Change in volume per atom and distance to the site's neighbours in point defects in crystals that contain carbon

This table covers 12 point defects in crystals that contain carbon. Its columns give the change in volume per atom and distance to the site's neighbours. The numbers come from PET-OMat-S calculations run in UPET 0.3.1.

| crystal | crystal structure | defect | change in volume (%) | mean distance to neighbours (Å) |
|---|---|---|---|---|
| MnCN2 | R-3m | S-doped, cell of 32 atoms | 3.56 | 1.582 |
| NbSiC2 | P3m1 | 25% Ga | 2.99 | 2.039 |
| VAlC2 | P3m1 | 25% Zn, +2% biaxial strain in the (0001) plane | -0.07 | 2.115 |
| ZrWC | P3m1 | Ti-doped, cell of 27 atoms | -1.30 | 2.171 |
| Hf4CN | Cmmm | Ta-doped, cell of 24 atoms | -0.88 | 2.195 |
| Nb2SnC | P6_3/mmc | 12.5% N | -0.13 | 2.210 |
| Si9GeSnC | Cm | 5.56% Co | -5.53 | 2.226 |
| TiTa3C4 | Pm-3m | Nb-doped, cell of 32 atoms | 0.57 | 2.270 |
| Zr3HfCN3 | Pmmm | W-doped, cell of 32 atoms | -1.00 | 2.299 |
| Zr4CN3 | Pmmm | B-doped, cell of 32 atoms | 0.71 | 2.330 |
| GeB12C2 | Cm | Hg-doped, cell of 30 atoms | 6.00 | 2.338 |
| Ta3AlC2 | P6_3/mmc | 25% Fe | -1.33 | 2.896 |

Which crystal has the largest change in volume per atom? The answer is Hg-doped GeB12C2, with 6.00 %. The smallest change in volume per atom is found for Si9GeSnC with 5.56% Co, with -5.53 %. Next, compare the distance to the site's neighbours with the change in volume per atom. In this table, the two show no clear relation. Nb2SnC with 12.5% N and Si9GeSnC with 5.56% Co make an instructive pair. The distance to the site's neighbours is 2.210 Å for Nb2SnC with 12.5% N and 2.226 Å for Si9GeSnC with 5.56% Co. The change in volume per atom, however, is -0.13 % for Nb2SnC with 12.5% N and -5.53 % for Si9GeSnC with 5.56% Co.